**Calculated lattice parameter a, Fermi velocity and density of crystals with the Heusler structure that contain tungsten**

We list below the lattice parameter a, Fermi velocity and density of 8 crystals with the Heusler structure that contain tungsten. None of these numbers is measured: all come from r2SCAN calculations run in VASP.

```
crystal  a (Å)  mean Fermi velocity (×10⁵ m/s)  density (g/cm³)
RuWMo2    6.26                            4.02            12.90
RuWGe2    6.14                            3.65            12.37
AlOs2W    6.12                            3.59            17.15
TaFe2W    6.07                            2.79            14.15
Ni2WSn    6.07                            2.91            12.48
V2RuW     6.06                            3.17            11.55
RuWSi2    5.96                            4.85            10.72
AlFe2W    5.82                            1.98            10.86
```

Of all the crystals in the table, RuWMo2 has the largest lattice parameter a, 6.26 Å, and AlFe2W the smallest, 5.82 Å. On the whole, the lattice parameter a is larger where the density is higher, although this is a tendency and not a strict rule. TaFe2W and RuWGe2 go against this. Although TaFe2W has the higher density of the two (14.15 g/cm³ and 12.37 g/cm³), its lattice parameter a of 6.07 Å is smaller than the 6.14 Å of RuWGe2.